Listed below are 14 crystals of space group R3m that contain carbon. Their elastic constant C33 and elastic constant C11 were calculated in MACE with MACE-MPA-0.

| crystal | C33 (GPa) | C11 (GPa) |
|---|---|---|
| Ta2Nb2VC5 | 526.74 | 587.56 |
| TaNb3B3C | 483.97 | 528.67 |
| Ti3Nb2C2N3 | 430.10 | 511.29 |
| HfTiAl4C5 | 307.88 | 397.23 |
| HfSi7C8 | 415.62 | 357.16 |
| TiNbC | 235.67 | 325.72 |
| TiVC | 259.03 | 305.08 |
| TaNbSiC | 217.35 | 278.98 |
| HfWSiC | 175.23 | 276.49 |
| Ti7TaC4 | 271.14 | 267.85 |
| ZrVC2 | 308.70 | 250.20 |
| Si9C5 | 253.27 | 241.63 |
| ZrSiC2 | 238.20 | 110.85 |
| Ge2Sn5C3 | 85.37 | 92.85 |

Ta2Nb2VC5 tops the table in elastic constant C11 with 587.56 GPa, and Ge2Sn5C3 comes last with 92.85 GPa. Elastic constant C33 and elastic constant C11 tend to rise together in this table. An exception is ZrVC2: its elastic constant C33 is higher than that of TiNbC (308.70 GPa against 235.67 GPa), yet its elastic constant C11 is lower (250.20 GPa against 325.72 GPa). 5 crystals contain niobium. Their mean elastic constant C11 is 446.44 GPa, that of the others 255.48 GPa.